For 16 point defects in crystals that contain oxygen, the gap between filled and empty levels and maximum atomic spin moment were calculated with HSEsol, using the unnamed plane-wave code, and the results are collected in the following table. The geometries entering these calculations come from an earlier relaxation with r2SCAN.

| crystal | crystal structure | defect | gap between filled and empty levels (eV) | max. spin moment of an atom (μB) |
|---|---|---|---|---|
| K2WO4 | C2/m | W vacancy, cell of 27 atoms | 3.31 | 1.46 |
| MgNiO3 | R-3 | H interstitial, cell of 41 atoms | 2.55 | 0.87 |
| ScFeBi2O6 | R3 | 16.7% Cl | 1.97 | 3.34 |
| ZrO2 | I4_1/amd | P-doped, cell of 30 atoms | 1.86 | 0.40 |
| YScSi2O7 | C2 | Si vacancy, cell of 32 atoms | 1.83 | 0.99 |
| VSeO4 | P2_1/c | Se vacancy, cell of 47 atoms | 1.82 | 0.72 |
| Al3GaO6 | Cm | Al vacancy (site 1 of 3), cell of 29 atoms | 1.56 | 0.69 |
| Sn2O3 | – | Sb-doped, sheet, cell of 30 atoms | 1.00 | 0.19 |
| Mg2ZnCdO4 | P4/mmm | N-doped, cell of 32 atoms | 0.74 | 0.46 |
| CrReO4 | P-43m | 12.5% N | 0.56 | 3.26 |
| MgZnO2 | Pmc2_1 | Mg vacancy, cell of 31 atoms | 0.45 | 0.49 |
| NaTi2BiO6 | R3 | Sb-doped, cell of 40 atoms | 0.26 | 0.18 |
| La2O3 | Ia-3 | La vacancy (site 2 of 2), cell of 39 atoms | 0.14 | 0.26 |
| ZrHfO4 | P-4m2 | 25% Y | 0.00 | 0.09 |
| Sc2AlGaO6 | R3 | Zn-doped, cell of 40 atoms | 0.00 | 0.15 |
| NaLiNb2O6 | R3 | Li vacancy, cell of 39 atoms | 0.00 | 0.13 |

As the gap between filled and empty levels increases, the maximum atomic spin moment mostly increases too. Compare P-doped ZrO2 with CrReO4 with 12.5% N. The gap between filled and empty levels is larger for P-doped ZrO2 (1.86 eV, against 0.56 eV), while the maximum atomic spin moment of P-doped ZrO2 is smaller (0.40 μB, against 3.26 μB).